Change in volume per atom and distance to the site's neighbours of point defects in crystals that contain hafnium

Below are 9 point defects in crystals that contain hafnium with their change in volume per atom and distance to the site's neighbours. Each value was calculated in the chgnet package with CHGNet 0.3.0.

```
crystal    crystal structure                                               defect  change in volume (%)  mean distance to neighbours (Å)
HfMnO3                   R3c                           Sb-doped, cell of 40 atoms                 2.091                             2.38
Hf3Ni2Si3               Cmcm                                             16.7% Ge                 0.809                             2.45
HfN                rock salt                                             12.5% Zr                 0.547                             2.30
HfTiSi4                 C2/m                                             4.17% Al                 0.442                             2.73
Hf2Cu                 I4/mmm      10% Zr, −0.8% biaxial strain in the (001) plane                 0.429                             3.04
HfO2                P4_2/nmc                                             6.25% Co                 0.093                             1.83
Hf2InC              P6_3/mmc     25% Sn, +1.5% biaxial strain in the (0001) plane                -0.364                             3.23
Zr2Hf2C3N               C2/m  12.5% Nb, +0.8% biaxial strain in the (10-10) plane                -0.552                             2.30
HfZn2            cubic Laves                                               25% Cu                -3.606                             2.56
```

Among these crystals, the change in volume per atom of Sb-doped HfMnO3 is largest, at 2.091 %. The change in volume per atom of HfZn2 with 25% Cu is smallest, at -3.606 %. In this table, the change in volume per atom says little about the distance to the site's neighbours.